Lattice thermal conductivity at 300 K, Debye temperature and elastic constant C44 of crystals of space group R3m

Listed below are 6 crystals of space group R3m, each with its lattice thermal conductivity at 300 K, Debye temperature and elastic constant C44, all calculated with PET-OMAD-S as implemented in UPET 0.3.1.

| crystal | lattice thermal conductivity at 300 K (W/(m K)) | elastic Debye temperature (K) | C44 (GPa) |
|---|---|---|---|
| AlIn4N5 | 47.8 | 402.3 | 46.32 |
| AlGa3InAs5 | 14.8 | 293.0 | 28.64 |
| Ga3In2Sb5 | 8.0 | 211.6 | 19.92 |
| Ge11Pb3 | 3.5 | 208.4 | 19.34 |
| AlIn4Sb5 | 9.0 | 205.2 | 18.98 |
| Cd5Se4S | 6.2 | 182.5 | 12.69 |

The Debye temperature ranges from 182.5 K for Cd5Se4S to 402.3 K for AlIn4N5. The ranking by Debye temperature and the ranking by elastic constant C44 coincide for every crystal in the table. The 3 crystals that contain aluminium have a mean Debye temperature of 300.2 K, compared with 200.8 K for the remainder.